Maximum atomic spin moment and band gap of sheets that contain chromium from calculation

Calculations with HSE03 in VASP 6.6.1 supplied the maximum atomic spin moment and band gap shown here for 7 sheets that contain chromium. Relaxation of the structures had been done with PBE ahead of these runs.

| crystal | max. spin moment of an atom (μB) | band gap (eV) |
|---|---|---|
| CrCl3 | 2.98 | 3.816 |
| CrSBr | 3.12 | 1.561 |
| CrCoS2Br2 | 3.06 | 1.203 |
| Cr3CoS4Br4 | 3.11 | 1.164 |
| NbCrSe4 | 3.07 | 0.000 |
| NbCrS4 | 2.98 | 0.000 |
| NbCrTe4 | 3.23 | 0.000 |

Splitting the table, the 3 crystals that contain niobium average 0.000 eV in band gap, while the others average 1.936 eV. Between band gap and maximum atomic spin moment, the table shows no evident link.